**Calculated volume per atom and density of crystals that contain scandium**

Listed below are 12 crystals that contain scandium together with their volume per atom and density, as calculated with MACE-MPA-0 using MACE. The mean atomic mass in the table is not a calculated result but follows directly from the chemical formula.

```
crystal                volume per atom (Å³)  density (g/cm³)  mean atomic mass (u)
ScRhTe (half-Heusler)                  20.8            7.330                 91.82
Lu2Sc2Si3 (P-6m2)                      25.2            4.940                 74.87
ScGe (Cmcm)                            19.2            5.075                 58.79
CsScW2O8 (P-3m1)                       21.8            4.273                 56.13
Sc5Ge3 (P6_3/mcm)                      20.3            4.522                 55.33
KScHf2O6 (P4/mmm)                      13.5            6.611                 53.70
ScTaB4 (Pmmm)                           9.5            7.810                 44.86
La2Y2ScAl3O12 (P-4)                    11.3            5.668                 38.68
SrSc2ZrO6 (P2_1/c)                     15.2            3.993                 36.48
ScGaN2 (Fd-3m)                         10.6            5.587                 35.67
Sc2GaInSiO8 (Cm)                       11.7            4.685                 33.12
YSc3Al2N6 (Pmm2)                       11.1            4.511                 30.15
```

Of all entries, Lu2Sc2Si3 shows the largest volume per atom and ScTaB4 the smallest, with values of 25.2 Å³ and 9.5 Å³. A crystal with a higher mean atomic mass usually also has a larger volume per atom, with some exceptions. The trend does not hold for ScTaB4 and Sc2GaInSiO8. Although the mean atomic mass of ScTaB4 is higher, at 44.86 u compared with 33.12 u, its volume per atom is smaller: 9.5 Å³ against 11.7 Å³.